Values of net spin moments per atom obtained for crystals that contain tellurium

For 7 crystals that contain tellurium, the net spin moments per atom were calculated with PBE using CP2K, and the results are given in the following table. The crystal structures had been relaxed with rVV10 before these calculations were made. The mean atomic mass given in the table was not a result of the calculations but followed from the chemical formula.

| crystal | net moment per atom (μB) | mean atomic mass (u) |
|---|---|---|
| ReWTe2Se2 (P3m1) | 0.14 | 130.53 |
| TiReMo2Te8 (Pmm2) | 0.01 | 120.56 |
| VSnTe4 (P2/m) | 0.00 | 113.34 |
| VWTe3S (P3m1) | 0.16 | 108.27 |
| CrTe2 (CdI2 type) | 0.85 | 102.40 |
| TiVTe4 (P2/m) | 0.24 | 101.53 |
| VMoTe3S (P3m1) | 0.16 | 93.63 |

The table showed a tendency for the mean atomic mass to be lower in crystals where the net spin moment per atom was larger. This tendency did not hold for ReWTe2Se2 and VSnTe4. Although ReWTe2Se2 had the larger net spin moment per atom (0.14 μB against 0.00 μB), its mean atomic mass of 130.53 u was higher than the 113.34 u of VSnTe4.